I calculated the surface energy and mean nearest-neighbour distance of 10 films that contain silicon with rigid-ion Morse, using LAMMPS, and collected the results in the table below.

| crystal | crystal structure | film | surface energy (J/m²) | mean nearest-neighbour distance (Å) |
|---|---|---|---|---|
| Li2SiO3(110) | Cmc2_1 | 4.7 Å | 1.00 | 1.6951 |
| Mg2SiO4(010) | Pbam | 8.8 Å | 1.72 | 1.8391 |
| CaLi2SiO4(100) | I-42m | 12.6 Å | 1.25 | 1.7880 |
| Zn2SiO4(010) | Pbam | 4.7 Å | 1.73 | 1.8264 |
| SiO2(110) | rutile | 12.0 Å | 1.82 | 1.7101 |
| SnSiO4(010) | Cmmm | 15.9 Å | 1.97 | 1.8294 |
| ZrSiO4(001) | I4_1/a | 8.0 Å | 1.72 | 1.7167 |
| SiGeO4(010) | Cmmm | 12.2 Å | 1.85 | 1.7777 |
| MgSiO3(001) | C2/m | 22.2 Å | 1.59 | 1.6825 |
| Si2SnO6(001) | C2/c | 5.1 Å | 2.08 | 1.6530 |

The mean nearest-neighbour distance and the surface energy appear unrelated in this set of crystals. In this table Si2SnO6(001) reaches the highest surface energy, 2.08 J/m², while Li2SiO3(110) has the lowest surface energy, 1.00 J/m².